**Films that contain nickel: density of states near the Fermi level and mean nearest-neighbour distance**

None of the values below were measured. The density of states near the Fermi level and mean nearest-neighbour distance of these 9 films that contain nickel were calculated with PBE in VASP.

| crystal | crystal structure | film | DOS within 0.2 eV of the Fermi level (states/eV per atom) | mean nearest-neighbour distance (Å) |
|---|---|---|---|---|
| FeNi(101) | P4/mmm | 12.4 Å | 0.8 | 2.485 |
| NiPd(110) | P4/mmm | 5.8 Å | 1.7 | 2.576 |
| InNiCu(11-20) | P3m1 | 4.3 Å | 0.8 | 2.585 |
| Ta2Ni(101) | I4/mcm | 3.8 Å | 1.3 | 2.521 |
| Al4In2Ni3(001) | – | 12 Å, In at the surface | 0.5 | 2.596 |
| CoNiB2(010) | Amm2 | 4.4 Å | 0.7 | 1.929 |
| NiAuSn2(11-20) | P-3m1 | 10.4 Å | 0.6 | 2.624 |
| NiPtSi(110) | I-4m2 | 7.8 Å | 0.5 | 2.367 |
| NiIrSiGe(100) | Pmn2_1 | 5.3 Å | 0.5 | 2.341 |

Whatever connection there may be between density of states near the Fermi level and mean nearest-neighbour distance, it does not show up in these numbers. Looking at mean nearest-neighbour distance alone, NiAuSn2(11-20) leads with 2.624 Å, and CoNiB2(010) trails with 1.929 Å.